Collected below are the formation energy, mean nearest-neighbour distance and band gap of 8 crystals that contain barium, obtained from PBE calculations carried out with Quantum ESPRESSO.

<table>
<tr><th>crystal</th><th>formation energy (eV/atom)</th><th>mean nearest-neighbour distance (Å)</th><th>band gap (eV)</th></tr>
<tr><td>Ba6SiTeN2 (P-6m2)</td><td>-0.6936</td><td>2.90</td><td>0.233</td></tr>
<tr><td>BaSi2 (P4_132)</td><td>-0.3639</td><td>2.77</td><td>0.000</td></tr>
<tr><td>BaCuP (P6_3/mmc)</td><td>-0.7646</td><td>2.74</td><td>0.000</td></tr>
<tr><td>BaCu2Se2 (I4/mmm)</td><td>-0.8546</td><td>2.70</td><td>0.450</td></tr>
<tr><td>BaSrF4 (P4/mmm)</td><td>-3.8937</td><td>2.59</td><td>6.448</td></tr>
<tr><td>BaSrZr2O6 (Fm-3m)</td><td>-3.2678</td><td>2.28</td><td>3.247</td></tr>
<tr><td>Ba2YNbO6 (Fm-3m)</td><td>-3.1039</td><td>2.23</td><td>3.015</td></tr>
<tr><td>BaSc2TiO6 (R32)</td><td>-3.0376</td><td>1.99</td><td>2.113</td></tr>
</table>

At the upper end of the mean nearest-neighbour distance values stands Ba6SiTeN2 with 2.90 Å. The lower end is held by BaSc2TiO6, with 1.99 Å. Where the mean nearest-neighbour distance is larger, the formation energy is usually higher too. A comparison of BaSrF4 with BaSc2TiO6 runs the other way. With 2.59 Å against 1.99 Å, the mean nearest-neighbour distance of BaSrF4 is larger, while its formation energy, -3.8937 eV/atom against -3.0376 eV/atom, is lower.